This report covers 9 crystals of space group R-3m. Their density, maximum zone-centre phonon frequency without LO shift, mean nearest-neighbour distance and elastic constant C12 were obtained from SevenNet-0 calculations carried out with SevenNet.

```
crystal     density (g/cm³)  max. phonon at Γ, no LO shift (cm⁻¹)  mean nearest-neighbour distance (Å)  C12 (GPa)
Zn2Al3GaO8              4.8                                710.00                               1.9471      123.6
CaLi4CdSi2              2.9                                379.19                               2.6933       22.4
ScAgF4                  4.6                                447.07                               2.1782       81.3
CaLi4CdGe2              3.8                                357.91                               2.7236       23.3
TlAgO2                  8.4                                506.02                               2.1566       57.6
NaBiO2                  7.0                                391.85                               2.4657       41.4
TiCrC2                  5.6                                770.95                               2.0720      170.4
Zr3Ge3N8                5.9                                806.66                               2.0696      162.8
CaLi4CdSn2              4.2                                313.33                               2.8394       16.4
```

Most crystals with a higher elastic constant C12 also show a higher maximum zone-centre phonon frequency without LO shift, but this holds as a tendency rather than a rule. Compare ScAgF4 with TlAgO2. Although ScAgF4 has a higher elastic constant C12 (81.3 GPa versus 57.6 GPa), its maximum zone-centre phonon frequency without LO shift is lower (447.07 cm⁻¹ versus 506.02 cm⁻¹). Of the crystals in the table, 3 contain calcium. Their mean elastic constant C12 is 20.7 GPa, while the others have a mean of 106.2 GPa. Among these crystals, CaLi4CdSn2 has the lowest elastic constant C12, 16.4 GPa, while TiCrC2 has the highest elastic constant C12, 170.4 GPa.